For 10 point defects in crystals that contain niobium, the distance to the site's neighbours, substitution energy, change in volume per atom and density of states near the Fermi level were calculated with r2SCAN using VASP 6.6.1. The results are given below.

```
crystal    crystal structure                      defect  mean distance to neighbours (Å)  substitution energy (eV)  change in volume (%)  DOS within 0.4 eV of the Fermi level (states/eV per atom)
KNb4O5F               P4/mmm   C-doped, cell of 33 atoms                             2.06                     5.572                  0.36                                                      0.292
TaNb2N3                 Cmcm   H-doped, cell of 24 atoms                             2.20                     3.597                 -0.16                                                      0.311
ZrNbC2                  R-3m   W-doped, cell of 28 atoms                             2.22                     1.547                 -0.74                                                      0.293
HfTaNbC3                I4mm   W-doped, cell of 30 atoms                             2.24                     1.803                 -0.63                                                      0.304
TaNbC2                  R-3m  Sc-doped, cell of 32 atoms                             2.27                    -1.098                  0.40                                                      0.319
NbSi2                 P6_422  Mo-doped, cell of 27 atoms                             2.68                     0.388                 -0.95                                                      0.298
TaNbRu6               P4/mmm  Ir-doped, cell of 32 atoms                             2.75                    -0.849                  0.08                                                      1.052
Ti4Nb3Al9             P4/mmm   V-doped, cell of 32 atoms                             2.80                     0.666                 -0.78                                                      0.600
Ti2NbAl9                C2/m  Sn-doped, cell of 36 atoms                             2.88                     0.570                  1.13                                                      0.314
Nb3Al                  Pm-3n  Ta-doped, cell of 32 atoms                             3.00                     0.063                  0.06                                                      1.174
```

Ta-doped Nb3Al shows the largest distance to the site's neighbours, 3.00 Å, while C-doped KNb4O5F shows the smallest distance to the site's neighbours, 2.06 Å. Where the distance to the site's neighbours is larger, the density of states near the Fermi level is usually higher as well. The tendency does not hold for Mo-doped NbSi2 and H-doped TaNb2N3. Although Mo-doped NbSi2 has the larger distance to the site's neighbours, 2.68 Å compared with 2.20 Å, its density of states near the Fermi level of 0.298 states/eV per atom is lower than the 0.311 states/eV per atom of H-doped TaNb2N3. Crystals that contain aluminium, 3 in number, average a distance to the site's neighbours of 2.89 Å. The rest average 2.35 Å.

The defects considered are neutral. Their energies are given relative to the pure elements as the source and sink of atoms.